Calculated values: mean nearest-neighbour distance and band gap of crystals of space group I-4

The table below lists mean nearest-neighbour distance and band gap for 9 crystals of space group I-4, calculated with r2SCAN in the unnamed plane-wave code.

```
crystal	mean nearest-neighbour distance (Å)	band gap (eV)
In2AgAuS4	2.498	0.248
Ba2SiGeN4	2.030	2.791
MgAlGaSe4	2.429	2.933
Zn2GeSnAs4	2.472	0.476
In5AsP4	2.566	0.835
Al2CdSe4	2.437	2.653
CuAgHgSnSe4	2.493	0.000
LiAgB2Te4	2.413	1.709
BAsO4	1.505	5.522
```

The largest mean nearest-neighbour distance in the table belongs to In5AsP4 (2.566 Å), the smallest to BAsO4 (1.505 Å). Sorting by mean nearest-neighbour distance roughly reverses the order by band gap, with a larger mean nearest-neighbour distance usually meaning a smaller band gap. In5AsP4 goes against this: its mean nearest-neighbour distance is larger than that of CuAgHgSnSe4 (2.566 Å against 2.493 Å), yet its band gap is larger (0.835 eV against 0.000 eV).